Below you find the bulk modulus and shear modulus for 9 elemental crystals. The numbers are calculated values. We used r2SCAN+D4 in VASP.

<table>
<tr><th>crystal</th><th>structure</th><th>bulk modulus (GPa)</th><th>shear modulus (GPa)</th></tr>
<tr><td>Bi</td><td>Pm-3m</td><td>53</td><td>21</td></tr>
<tr><td>Al</td><td>fcc</td><td>96</td><td>48</td></tr>
<tr><td>As</td><td>Pm-3m</td><td>88</td><td>46</td></tr>
<tr><td>Ba</td><td>bcc</td><td>9</td><td>6</td></tr>
<tr><td>K</td><td>fcc</td><td>4</td><td>1</td></tr>
<tr><td>Ca</td><td>fcc</td><td>19</td><td>10</td></tr>
<tr><td>Si</td><td>Pm-3m</td><td>107</td><td>32</td></tr>
<tr><td>Sb</td><td>bcc</td><td>68</td><td>27</td></tr>
<tr><td>Mg</td><td>fcc</td><td>39</td><td>16</td></tr>
</table>

In most cases a higher bulk modulus goes with a higher shear modulus. The tendency does not always hold. For Si the bulk modulus is 107 GPa, for Al it is 96 GPa. The shear modulus of Si is 32 GPa, which is lower than the 48 GPa of Al. The bulk modulus spans a range from 4 GPa for K to 107 GPa for Si.